Below are 18 point defects in crystals that contain germanium with their defect formation energy and outward shift of the neighbours, all computed with SevenNet-0+D3(BJ) using SevenNet 0.13.0.

```
crystal     crystal structure                                                                               defect  defect formation energy (eV)  mean outward shift of neighbours (Å)
Ge3N4                  P6_3/m                                            N vacancy (site 1 of 2), cell of 27 atoms                           2.4                                 -0.17
La3AgGeS7                P6_3                                            S vacancy (site 3 of 3), cell of 23 atoms                           1.9                                 -0.39
Si3Ge3N8                   Pm                                            N vacancy (site 2 of 8), cell of 27 atoms                           3.1                                 -0.11
Ge2CO2                  I-4m2          Ge-on-C antisite, −0.5% biaxial strain in the (001) plane, cell of 25 atoms                           0.9                                  0.53
Hf2SiGeO8                 I-4                                           O vacancy (next to 1 Ge), cell of 23 atoms                           4.3                                 -0.41
Si3GeO8                    C2                                            O vacancy (site 4 of 4), cell of 23 atoms                           5.3                                 -0.31
ZrHfGe2O8                 I-4                                            O vacancy (site 1 of 2), cell of 23 atoms                           4.2                                 -0.39
SiGeO4                   P2_1                                            O vacancy (site 3 of 4), cell of 23 atoms                           5.2                                 -0.32
ZnGeAs2                 I-42d                                                  As-on-Ge antisite, cell of 32 atoms                           0.4                                  0.01
Zr2SiGeO8                 I-4                                           Zr vacancy (site 2 of 2), cell of 23 atoms                          16.4                                  0.20
SiGe3N4O2                  P1                                           Ge vacancy (site 1 of 3), cell of 29 atoms                           9.8                                 -0.02
GeS2                     Ibam          S-on-Ge antisite, −2.4% biaxial strain in the (001) plane, cell of 36 atoms                           3.1                                 -0.11
GeO2                 P4_2/mnm                                                         Ge vacancy, cell of 23 atoms                          12.0                                  0.06
Si7Ge8Sn                F-43m                          Sn-on-Ge antisite (next to 3 Si and 1 Sn), cell of 32 atoms                           0.5                                  0.12
Ba2ZnGe2O7            P-42_1m                                                         Ba vacancy, cell of 23 atoms                           9.9                                  0.18
SiGe                       Cm  Ge vacancy (site 3 of 4), −2% biaxial strain in the (11-20) plane, cell of 31 atoms                           1.1                                 -0.33
Si2GeSnO8                Cmmm                             O vacancy (next to 1 O, 2 Si and 1 Sn), cell of 23 atoms                           3.9                                 -0.22
Si5GeN8                   I-4                                  N vacancy (next to 1 Ge and 2 Si), cell of 27 atoms                           3.9                                 -0.12
```

No consistent trend links outward shift of the neighbours and defect formation energy in these data. The outward shift of the neighbours is largest for the Ge-on-C antisite in Ge2CO2 (0.53 Å) and smallest for the O vacancy in Hf2SiGeO8 (-0.41 Å).

Only neutral defects are considered, and the atoms removed or added are exchanged with the pure elements.